### Calculated band gaps of crystals that contain selenium

For 9 crystals that contain selenium, the band gaps given below were calculated with MS2 in GPAW 26.7.0. The crystal structures had been relaxed beforehand with r2SCAN+D3(BJ). Unlike the other columns, the mean atomic mass comes from the formula, not from the calculations.

| crystal | mean atomic mass (u) | band gap (eV) |
|---|---|---|
| TaSe2 (CdI2 type) | 112.96 | 0.000 |
| NbWTe2Se2 (P3m1) | 114.98 | 0.000 |
| Hf3Ta2Te2Se8 (P3m1) | 118.96 | 0.000 |
| TaNbTe2SeS (P3m1) | 106.68 | 0.000 |
| In2SeS (P-6m2) | 85.17 | 0.924 |
| SnSe2 (CdI2 type) | 92.22 | 0.937 |
| Ga7InSe7S (P3m1) | 74.23 | 1.317 |
| Ga4TeSeS2 (Cm) | 68.70 | 1.364 |
| GaSe (P-6m2) | 74.35 | 1.439 |

Crystals that contain gallium, 3 in number, average 1.373 eV in band gap, while the remainder average 0.310 eV. The mean atomic mass broadly decreases as the band gap increases across the table. One departure from this trend concerns SnSe2 and In2SeS. Although the band gap of SnSe2 is larger (0.937 eV versus 0.924 eV), its mean atomic mass is higher (92.22 u versus 85.17 u). Some of the crystals considered exist only on paper, and calculations of this kind cannot show whether all of them can be made.